## Point defects in crystals that contain hafnium: density of states near the Fermi level and maximum shift of a host atom

Calculated density of states near the Fermi level and maximum shift of a host atom of 20 point defects in crystals that contain hafnium are given below. Method: PBE. Program: unnamed code.

```
crystal     crystal structure                                                                      defect  DOS within 0.4 eV of the Fermi level (states/eV per atom)  max. shift of a host atom (Å)
Zr2Hf4C3N3                 Cm                          Hf vacancy (next to 3 C and 3 N), cell of 23 atoms                                                        0.2                          0.134
Hf4CN3                   Cmmm                          Hf vacancy (next to 2 C and 4 N), cell of 31 atoms                                                        0.2                          0.110
SrHfSe6                     –                                  Hf-on-Sr antisite, sheet, cell of 32 atoms                                                        0.2                          0.393
Hf3CN2                 I4/mmm                                           N-on-C antisite, cell of 30 atoms                                                        0.2                          0.019
Zr4HfC2N3                  Cm                                   N vacancy (site 3 of 3), cell of 29 atoms                                                        0.3                          0.081
HfTa2Nb2C5                R3m                                  Nb vacancy (site 2 of 2), cell of 29 atoms                                                        0.3                          0.098
Zr7HfN8                  C2/m                                  Zr vacancy (site 4 of 4), cell of 31 atoms                                                        0.3                          0.125
Hf3InN4                 Pm-3m                                  N vacancy (next to 6 Hf), cell of 31 atoms                                                        0.3                          0.025
Hf2Ti4C3N3                 C2                                   C vacancy (site 2 of 3), cell of 35 atoms                                                        0.3                          0.143
HfN                    I4/mmm  O interstitial, +0.75% biaxial strain in the (001) plane, cell of 33 atoms                                                        0.3                          0.304
HfTa3C4                  R-3m     H interstitial, +3% biaxial strain in the (111) plane, cell of 33 atoms                                                        0.3                          0.185
HfNbAl6                  C2/m                  Al vacancy (next to 8 Al, 2 Hf and 2 Nb), cell of 47 atoms                                                        0.3                          0.085
HfNbCN                    R3m                                                 N vacancy, cell of 27 atoms                                                        0.4                          0.083
Hf2Si2PI                 P4mm                                                 I vacancy, cell of 23 atoms                                                        0.4                          0.067
CaMgHf2P4              P4/mmm                                                Ca vacancy, cell of 31 atoms                                                        0.4                          0.196
HfTi2N3                  P2/m                                   N vacancy (site 3 of 4), cell of 23 atoms                                                        0.4                          0.097
Zr2HfTiSi4                 Pm                                  Si vacancy (site 1 of 4), cell of 31 atoms                                                        0.5                          0.106
HfAl2                P6_3/mmc                           Hf-on-Al antisite (site 1 of 2), cell of 36 atoms                                                        0.5                          0.070
Hf4CN2                  I-4m2                                   N vacancy (site 1 of 2), cell of 34 atoms                                                        0.5                          0.064
Hf6NiSb2                P-62m                                 Hf vacancy (14-fold site), cell of 26 atoms                                                        0.7                          0.164
```

In this table, density of states near the Fermi level does not follow maximum shift of a host atom in any clear way.